# Density and band gap of crystals of space group Cm that contain selenium

Values of density and band gap for 10 crystals of space group Cm that contain selenium are given below. They were computed with SIESTA 5.4.2 using LDA.

```
crystal        density (g/cm³)  band gap (eV)
Al3Se2S                  3.241          1.082
Ti2SeS3                  4.083          0.000
Zn3SeS2                  4.694          1.880
Ga3Se2S                  4.847          0.938
In3Se2S                  5.430          0.320
Ti2Tl2AsPSe10            5.542          0.365
HfNbSn2Se8               6.596          0.000
Ta2PdSeS5                7.066          0.000
TaSbSe4                  7.215          0.000
Ta2W2TeSe7               9.479          0.000
```

The series Al3Se2S 1.082 eV, Ga3Se2S 0.938 eV, In3Se2S 0.320 eV differs in a single element, taken from successive rows of one group. Band gap decreases throughout. The data show a general tendency for density to fall as band gap rises.

Ti2Tl2AsPSe10 and Ti2SeS3 do not follow this tendency. The band gap of Ti2Tl2AsPSe10 is larger (0.365 eV vs. 0.000 eV), yet its density is higher than that of Ti2SeS3 (5.542 g/cm³ vs. 4.083 g/cm³). Crystals that contain tantalum (3 entries) have a mean band gap of 0.000 eV, the others one of 0.655 eV.